# Change in volume per atom and distance to the site's neighbours of point defects in crystals that contain indium

We calculated the change in volume per atom and distance to the site's neighbours of 7 point defects in crystals that contain indium. The method was r2SCAN. The program was the unnamed code. The results are collected in the table below.

| crystal | crystal structure | defect | change in volume (%) | mean distance to neighbours (Å) |
|---|---|---|---|---|
| InAs | zinc blende | 6.25% B | −4.191 | 2.17 |
| In6As5P | P3m1 | Ge-doped, cell of 48 atoms | −0.197 | 2.51 |
| In6PN5 | P3m1 | Sn-doped, cell of 48 atoms | 0.172 | 2.12 |
| Ga2In2Sb3As | Cm | Ti-doped, cell of 32 atoms | 0.641 | 2.71 |
| AlGa2In5Sb8 | Amm2 | 10% Sn | 1.039 | 2.87 |
| InSb | zinc blende | Sn-doped, cell of 32 atoms | 1.257 | 2.87 |
| In5As2P2N | R3m | 25% Se | 2.649 | 2.73 |

Take the 3 crystals that contain antimony. Their distance to the site's neighbours averages 2.82 Å. The other crystals average 2.38 Å. Now compare the distance to the site's neighbours with the change in volume per atom. Crystals with a larger distance to the site's neighbours mostly have a larger change in volume per atom as well. This is a tendency, not a strict rule. Be careful with this trend. For AlGa2In5Sb8 with 10% Sn, the distance to the site's neighbours is 2.87 Å and the change in volume per atom is 1.039 %. For In5As2P2N with 25% Se, the distance to the site's neighbours is 2.73 Å and the change in volume per atom is 2.649 %. Here the larger distance to the site's neighbours comes with a change in volume per atom that is smaller.